# A table of density, Debye temperature and elastic constant C33 for crystals that contain lithium

For 7 crystals that contain lithium I computed the density, Debye temperature and elastic constant C33 with PW91 in SIESTA 5.4.2. The table gives the results. I expect the PW91 densities to be slightly low, since PW91 usually overestimates volumes a little.

```
crystal   structure  density (g/cm³)  elastic Debye temperature (K)  C33 (GPa)
LiNbO3          R-3              4.3                            448     121.04
LiZnAlF6       P312              3.8                            503     139.74
LiNbO3          R3c              4.5                            459     205.14
LiLaAg2      P4/mmm              6.5                            195      49.91
Li2MgPb    P6_3/mmc              4.3                            248      56.30
Li2TiWO6         R3              5.2                            443     124.00
LiBiTe2        R-3m              6.5                            184      43.40
```

In general, where the elastic constant C33 is higher, the Debye temperature tends to be higher too. Compared with LiZnAlF6, LiNbO3 (R3c) has a higher elastic constant C33 (205.14 GPa against 139.74 GPa) and still a Debye temperature that is lower (459 K against 503 K).